For 14 crystals of space group P4/nmm I calculated the maximum atomic spin moment and mean nearest-neighbour distance with PBE, using GPAW, and collected the results in the table below.

```
crystal   max. spin moment of an atom (μB)  mean nearest-neighbour distance (Å)
Sr2FeO3F                              3.50                                 2.19
MnCrP                                 1.16                                 2.30
TaMnP                                 1.63                                 2.43
FeNi                                  2.54                                 2.49
NaMnP                                 1.47                                 2.51
MnGaGe                                1.91                                 2.53
MgMnGe                                2.14                                 2.59
CaMnSi                                2.05                                 2.60
YMnAs2                                1.87                                 2.65
MnGeSn                                2.79                                 2.66
CrBrCl                                3.56                                 2.80
NaMnSb                                3.56                                 2.91
KMnBi                                 3.84                                 3.09
RbMnBi                                3.88                                 3.14
```

- In this set, RbMnBi has the largest mean nearest-neighbour distance, 3.14 Å, and Sr2FeO3F the smallest, 2.19 Å.
- There is a general tendency for the maximum atomic spin moment to be larger when the mean nearest-neighbour distance is larger, but it is a tendency, not a strict rule.
- Compare YMnAs2 with Sr2FeO3F. Although YMnAs2 has the larger mean nearest-neighbour distance, 2.65 Å against 2.19 Å, its maximum atomic spin moment of 1.87 μB is smaller than that of Sr2FeO3F, 3.50 μB.